### Calculated volume per atom and density for crystals that contain tin

For 10 crystals that contain tin, the volume per atom and density were calculated with rev-vdW-DF2 using VASP 6.6.1. The values are given below. The mean atomic mass in the table is not a result of the calculations but follows directly from the formula.

```
crystal     structure  volume per atom (Å³)  mean atomic mass (u)  density (g/cm³)
Si4GeSnC4        P3m1                 13.41                  35.2              4.4
ZrVSnS6          P3m1                 20.86                  50.4              4.0
TaSn3SeS7        P3m1                 22.60                  70.0              5.1
CdSnBr2O2        P4mm                 19.55                  70.5              6.0
MgGe2SnSe5       P3m1                 23.67                  75.9              5.3
AgSn2SbBr8       P4mm                 40.67                  92.2              3.8
HgSnS2           P4mm                 24.88                  95.9              6.5
Sn2SbS2I3        Cmcm                 30.08                 100.5              5.5
WSnSe4           P3m1                 23.61                 103.1              7.2
SnPb2TeSe2       P3m1                 30.31                 136.4              7.5
```

The highest density in the table is found for SnPb2TeSe2 (7.5 g/cm³), and the lowest density for AgSn2SbBr8 (3.8 g/cm³). Where a crystal has a higher density than another, its mean atomic mass is in most cases higher as well. Exceptions exist, such as TaSn3SeS7 compared with AgSn2SbBr8. The density of TaSn3SeS7 (5.1 g/cm³) is higher than that of AgSn2SbBr8 (3.8 g/cm³), but its mean atomic mass (70.0 u) is lower than 92.2 u. Although the atoms of AgSn2SbBr8 are heavier than those of TaSn3SeS7, AgSn2SbBr8 has the lower density. The reason is the volume per atom, which is 40.67 Å³ for AgSn2SbBr8 and 22.60 Å³ for TaSn3SeS7, and density is mean atomic mass divided by that volume. Averaged over the 4 crystals that contain selenium, the density comes to 6.3 g/cm³, while the other crystals give a mean of 5.0 g/cm³.